## Table of mean nearest-neighbour distances for crystals of four elements

We calculate the mean nearest-neighbour distances of 15 crystals of four elements. We use r2SCAN+rVV10 and run the calculations in the unnamed plane-wave code. The table below shows the results. Mean atomic mass is a property of the formula. It is not an output of the calculations.

```
crystal	structure	mean atomic mass (u)	mean nearest-neighbour distance (Å)
Pb4Te2SeS	Pm	149.4	2.953
MnCd2Re5Ge4	Cmmm	125.1	2.602
In3SbTe3Se3	Pm	108.6	2.781
SbAs5Te7Se2	P3m1	103.2	2.841
AgPbBrO	P4/nmm	102.7	2.545
Ta2CrRuN2	P4mm	90.5	2.097
Sr2NiCuSb2	P-6m2	90.2	2.819
ZrSn2Pb3O9	P-3m1	72.9	2.193
ScNbPb2F6	Amm2	66.6	2.274
Al3SbAsP	Imm2	51.4	2.464
HfVSn2O8	Immm	49.6	1.989
MgMnW2O8	P2	47.9	1.876
Si3GeSn2C4	R3m	44.2	2.006
LaSc2GaO6	R3	39.5	2.044
Y2ScAl3N6	C2/m	32.3	2.132
```

The mean nearest-neighbour distance and the mean atomic mass tend to rise together. A larger mean nearest-neighbour distance usually goes with a higher mean atomic mass. An exception is Al3SbAsP against Ta2CrRuN2. Its mean nearest-neighbour distance is larger (2.464 Å against 2.097 Å), yet its mean atomic mass is lower (51.4 u against 90.5 u). Ta2CrRuN2 and Y2ScAl3N6 match closely in mean nearest-neighbour distance, at 2.097 Å and 2.132 Å. In mean atomic mass they differ clearly, with 90.5 u and 32.3 u.